The table lists the outward shift of the neighbours, maximum shift of a host atom, maximum gap near the Fermi level and maximum atomic spin moment of 7 phosphorus vacancies, which we calculate with r2SCAN in VASP 6.6.1.

```
crystal	crystal structure	defect	mean outward shift of neighbours (Å)	max. shift of a host atom (Å)	max. gap near the Fermi level (eV)	max. spin moment of an atom (μB)
ZnGeP2	I-42d	P vacancy, cell of 31 atoms	0.1	0.398	0.75	0.121
B6P	R-3m	P vacancy, cell of 27 atoms	0.0	0.077	0.43	0.331
MgSiP2O8	Amm2	P vacancy (site 1 of 2), cell of 23 atoms	-0.1	0.645	3.33	0.796
AlP	Pa-3	P vacancy, cell of 31 atoms	-0.1	0.523	0.82	0.058
GaAlP2	P3m1	P vacancy (next to 3 Al and 1 Ga), cell of 35 atoms	-0.2	0.165	0.88	0.209
Al5AsP4	Imm2	P vacancy (site 1 of 2), cell of 29 atoms	-0.2	0.400	0.79	0.062
CdP2	Pna2_1	P vacancy (site 1 of 2), cell of 23 atoms	-0.2	0.353	0.55	0.217
```

The largest maximum atomic spin moment belongs to the P vacancy in MgSiP2O8, with 0.796 μB. At the other end, the maximum atomic spin moment of the P vacancy in AlP is smallest, with 0.058 μB. The maximum shift of a host atom and the maximum atomic spin moment show no clear relation in this table. Averaged over the 3 crystals that contain aluminium, the maximum atomic spin moment is 0.110 μB, compared with 0.366 μB for the rest.